# Mean nearest-neighbour distance, work function and density of states near the Fermi level of films with (311) faces

The table lists mean nearest-neighbour distance, work function and density of states near the Fermi level for 6 films with (311) faces. All values were calculated with PBEsol in GPAW.

| crystal | crystal structure | film | mean nearest-neighbour distance (Å) | work function (eV) | DOS within 0.2 eV of the Fermi level (states/eV per atom) |
|---|---|---|---|---|---|
| Pt(311) | fcc | 3.5 Å | 2.640 | 5.486 | 1.82 |
| Rh(311) | fcc | 17.1 Å | 2.635 | 4.935 | 1.46 |
| Ta(311) | bcc | 3.5 Å | 2.629 | 4.046 | 1.44 |
| Mo(311) | bcc | 5.7 Å | 2.557 | 4.046 | 1.00 |
| Nb(311) | bcc | 4.0 Å | 2.521 | 3.972 | 1.33 |
| AuGe2(311) | fluorite | 3.7 Å | 2.435 | 4.788 | 0.39 |

The mean nearest-neighbour distance ranges from 2.435 Å for AuGe2(311) to 2.640 Å for Pt(311). Density of states near the Fermi level and mean nearest-neighbour distance go together, as a rule. A higher density of states near the Fermi level mostly comes with a larger mean nearest-neighbour distance. Compare Nb(311) with Mo(311). The density of states near the Fermi level is 1.33 states/eV per atom for Nb(311) and 1.00 states/eV per atom for Mo(311). The mean nearest-neighbour distance is 2.521 Å and 2.557 Å. So Nb(311) has the higher density of states near the Fermi level and yet the smaller mean nearest-neighbour distance.